Values of Young's modulus and product of resistivity and mean free path are given for 9 crystals of two elements. All were obtained from PBEsol calculations performed with GPAW.

```
crystal  structure  Young's modulus (GPa)  resistivity × mean free path (×10⁻¹⁶ Ω m²)
TaP        WC type                 334.02                                        49.6
PtSn2     fluorite                  74.55                                        13.9
MgAu     CsCl type                  88.01                                         8.8
SnAs     rock salt                  94.13                                         9.2
Na2Tl       P6/mmm                  19.42                                        14.4
AgAu        P4/mmm                 101.54                                         9.3
IrRu2    CdI2 type                 587.46                                         4.2
SrHg     CsCl type                  44.83                                        14.3
HfB2        P6/mmm                 579.83                                        21.6
```

The largest and smallest values of the product of resistivity and mean free path are those of TaP (49.6 ×10⁻¹⁶ Ω m²) and IrRu2 (4.2 ×10⁻¹⁶ Ω m²). The Young's modulus does not vary in any consistent way with the product of resistivity and mean free path among these crystals.